### Calculated density of states near the Fermi level and Fermi velocity of crystals of two elements

The table below lists the density of states near the Fermi level and Fermi velocity of 13 crystals of two elements, calculated with r2SCAN in Quantum ESPRESSO 7.5. The geometries were taken from an earlier relaxation carried out with PBEsol. The mean atomic mass is obtained from the composition and does not depend on the calculations.

| crystal | DOS within 0.2 eV of the Fermi level (states/eV per atom) | mean Fermi velocity (×10⁵ m/s) | mean atomic mass (u) |
|---|---|---|---|
| Re2W (Fmmm) | 0.797 | 7.5 | 185.42 |
| AgW (Cmmm) | 0.662 | 6.0 | 145.86 |
| RuMo (WC type) | 0.824 | 5.3 | 98.51 |
| NbRu (P4/mmm) | 1.066 | 5.0 | 96.99 |
| NbMo3 (P4/mmm) | 0.451 | 7.8 | 95.19 |
| CoPd (P4/mmm) | 0.805 | 4.1 | 82.68 |
| FePd (CsCl type) | 1.050 | 3.5 | 81.13 |
| FeNi (CsCl type) | 1.217 | 3.2 | 57.27 |
| TiCo3 (Cu3Au type) | 1.155 | 2.6 | 56.17 |
| FeSi (NiAs type) | 0.871 | 3.9 | 41.97 |
| V3N (P-6m2) | 1.042 | 2.3 | 41.71 |
| TiSi2 (Immm) | 0.407 | 6.7 | 34.68 |
| LiAl3 (Cu3Au type) | 0.294 | 12.6 | 21.97 |

The highest Fermi velocity in the table belongs to LiAl3 (12.6 ×10⁵ m/s), the lowest to V3N (2.3 ×10⁵ m/s). Crystals with a higher density of states near the Fermi level tend to have a lower Fermi velocity, although the relation is not strict. Not every pair follows the trend, however. NbRu has a higher density of states near the Fermi level than FeSi, with 1.066 states/eV per atom compared with 0.871 states/eV per atom, but its Fermi velocity of 5.0 ×10⁵ m/s is higher than the 3.9 ×10⁵ m/s of FeSi. For the 3 crystals that contain iron, the Fermi velocity averages 3.5 ×10⁵ m/s. The corresponding figure for the other crystals is 6.0 ×10⁵ m/s.